## Calculated Debye temperature and elastic constant C33 of crystals that contain chlorine

The table summarizes PET-OMat-S results from UPET for the Debye temperature and elastic constant C33 of 6 crystals that contain chlorine.

| crystal | structure | elastic Debye temperature (K) | C33 (GPa) |
|---|---|---|---|
| Cs2KLiCl4 | P4mm | 123.12 | 11 |
| Rb2GaTlCl6 | P4/mmm | 163.07 | 38 |
| Li3AuCl4 | I4/mmm | 200.68 | 29 |
| CoNiPCl | P3m1 | 248.75 | 200 |
| Ni2PCl | P-4m2 | 290.38 | 205 |
| Co2PCl | P-4m2 | 319.88 | 263 |

There is a general trend for the Debye temperature to be higher where the elastic constant C33 is higher. Not every crystal follows this pattern. Compare Rb2GaTlCl6 and Li3AuCl4, whose elastic constant C33 values are 38 GPa and 29 GPa, respectively. Although the elastic constant C33 of Rb2GaTlCl6 is higher, its Debye temperature (163.07 K) is lower than that of Li3AuCl4 (200.68 K). The highest Debye temperature in the table belongs to Co2PCl (319.88 K), and the lowest to Cs2KLiCl4 (123.12 K).